For 8 point defects in crystals that contain hafnium, the defect formation energy and density of states near the Fermi level were calculated with r2SCAN. The calculations were run in VASP 6.6.1, and the results are collected in the table.

| crystal | crystal structure | defect | defect formation energy (eV) | DOS within 0.4 eV of the Fermi level (states/eV per atom) |
|---|---|---|---|---|
| ZrHfN2 | P-6m2 | Hf vacancy, cell of 47 atoms | 4.000 | 0.25 |
| Zr2HfTiSi8 | Cm | Zr vacancy (site 2 of 2), cell of 35 atoms | 3.463 | 0.23 |
| ZrHfTi4N6 | C2/m | Ti vacancy (site 1 of 2), cell of 23 atoms | 3.150 | 0.33 |
| HfTaNb4N6 | Amm2 | N vacancy (next to 5 Nb and 1 Ta), cell of 23 atoms | 3.030 | 0.31 |
| Hf3GaC | Cmcm | Hf-on-Ga antisite, cell of 30 atoms | 2.835 | 0.50 |
| Zr2HfTi3N6 | Cm | Zr vacancy (site 2 of 2), cell of 35 atoms | 2.303 | 0.33 |
| HfAl3 | I4/mmm | Al vacancy (site 1 of 3), cell of 31 atoms | 1.695 | 0.26 |
| YZrHf2 | Pmm2 | Hf-on-Zr antisite, cell of 32 atoms | 0.047 | 0.88 |

Crystals with a higher density of states near the Fermi level tend to have a lower defect formation energy. An exception is found for the Ti vacancy in ZrHfTi4N6 and the Al vacancy in HfAl3: the density of states near the Fermi level of the Ti vacancy in ZrHfTi4N6 is higher (0.33 states/eV per atom against 0.26 states/eV per atom), yet its defect formation energy is higher (3.150 eV against 1.695 eV). The density of states near the Fermi level of the Hf-on-Zr antisite in YZrHf2, 0.88 states/eV per atom, is the highest value in the table. At the other end, 0.23 states/eV per atom is obtained for the Zr vacancy in Zr2HfTiSi8.

Defect energies are for neutral defects, with atoms exchanged with the pure elements.